Here are 10 crystals of space group R3 that contain germanium with their mean nearest-neighbour distance and band gap. Every value comes from an r2SCAN calculation in the unnamed code.

```
crystal,mean nearest-neighbour distance (Å),band gap (eV)
TiZn2GeO6,1.8970,3.009
Sr2CaGa3Ge3H3,2.0972,0.819
Ti2CdGeO6,1.9410,1.469
Fe8Si7Ge,2.2660,0.313
Si7Ge,2.3312,0.000
Si11Ge,2.3549,0.605
Co4Si3Ge,2.3096,0.000
Ge3Sn3P8,2.3950,0.280
Ru4Si3Ge,2.3948,0.243
MgTiGeSnO6,1.9823,1.579
```

As the mean nearest-neighbour distance goes up, the band gap mostly goes down. The trend fails for Ge3Sn3P8 and Si7Ge. Ge3Sn3P8 leads in mean nearest-neighbour distance, 2.3950 Å to 2.3312 Å, and yet its band gap of 0.280 eV is larger than the 0.000 eV of Si7Ge. The mean band gap is 2.019 eV for the 3 crystals that contain oxygen and 0.323 eV for all the others.